# Calculated distance to the site's neighbours and change in volume per atom for point defects in crystals that contain nitrogen

What follows is a table of 11 point defects in crystals that contain nitrogen, each given with its distance to the site's neighbours and change in volume per atom. None of these figures was measured: they come from calculations with PET-MAD-S 1.6, carried out in UPET.

| crystal | crystal structure | defect | mean distance to neighbours (Å) | change in volume (%) |
|---|---|---|---|---|
| AlGa5P2N4 | P3m1 | 25% O | 2.04 | 2.84 |
| HfTiCN | R3m | 25% Zr | 2.26 | 0.38 |
| ZrHfTiN3 | P3m1 | F-doped, cell of 24 atoms | 2.39 | 1.27 |
| InN | wurtzite | 5.56% O | 2.23 | 0.07 |
| Sc4AlN5 | Immm | 20% Ge | 2.73 | 19.83 |
| PaN | rock salt | Ta-doped, cell of 54 atoms | 2.38 | -1.14 |
| Al5Ga3N8 | Cm | Ge-doped, cell of 32 atoms | 1.89 | -0.30 |
| TaN | WC type | C-doped, cell of 36 atoms | 2.22 | 0.37 |
| AlIn3N4 | R3m | C-doped, cell of 32 atoms | 2.14 | 0.49 |
| LaNiBN | P4/nmm | 12.5% S | 2.03 | 3.67 |
| Zn2PN3 | Cmc2_1 | 8.33% Sb | 1.96 | 1.98 |

Among these crystals, Sc4AlN5 with 20% Ge has the largest distance to the site's neighbours, at 2.73 Å, and Ge-doped Al5Ga3N8 the smallest, at 1.89 Å. Within this set, distance to the site's neighbours and change in volume per atom vary without an evident link.